# Calculated volume per atom, density and minimum direct gap of crystals that contain mercury

For 14 crystals that contain mercury, the volume per atom, density and minimum direct gap were computed at the PBEsol level with Quantum ESPRESSO. The results are collected in the table. Unlike the other values, the mean atomic mass follows from the chemical formula.

```
crystal,structure,volume per atom (Å³),density (g/cm³),mean atomic mass (u),minimum direct gap (eV)
Cd3Hg2S5,I-4m2,25.078,5.95,89.87,0.2
MgZn3Hg2Se6,Cm,24.992,6.07,91.29,0.3
Cd2HgS3,P3m1,25.031,5.77,86.93,0.3
BaSrHgP2,Cmc2_1,27.473,5.89,97.50,0.4
ZnHg2PbS4,R3m,25.564,6.51,100.25,0.5
HgPbSe2,P3m1,33.246,7.06,141.43,0.5
Mg3HgTe4,R3m,33.709,4.83,97.99,0.7
Ba2Al2HgO6,R-3m,16.462,5.73,56.84,0.9
Mg4Hg2Te4SeS,C2,30.744,5.04,93.32,0.9
HgPbAsBr,R3m,35.297,6.62,140.65,1.1
Mg4HgS5,R3m,23.095,3.29,45.81,1.2
Ba2CdHgS4,Pmn2_1,26.396,5.63,89.49,1.4
K2Hg3Si2S8,C2,25.040,4.39,66.17,2.1
CaHgF4,Cmmm,16.227,5.40,52.78,2.5
```

Crystals with a higher mean atomic mass tend to have a higher density as well. Against this trend, the density of Mg3HgTe4 (4.83 g/cm³) is lower than that of Cd2HgS3 (5.77 g/cm³), even though the mean atomic mass of Mg3HgTe4 (97.99 u) is higher than that of Cd2HgS3 (86.93 u). The lower density of Mg3HgTe4 compared with Cd2HgS3, despite the heavier atoms of Mg3HgTe4, results from its larger volume per atom, 33.709 Å³ against 25.031 Å³. Density being the mean atomic mass over the volume per atom, this difference in volume accounts for the result. The highest density in the table is found for HgPbSe2 (7.06 g/cm³), the lowest for Mg4HgS5 (3.29 g/cm³). The 3 crystals that contain lead have a mean density of 6.73 g/cm³, the others one of 5.27 g/cm³.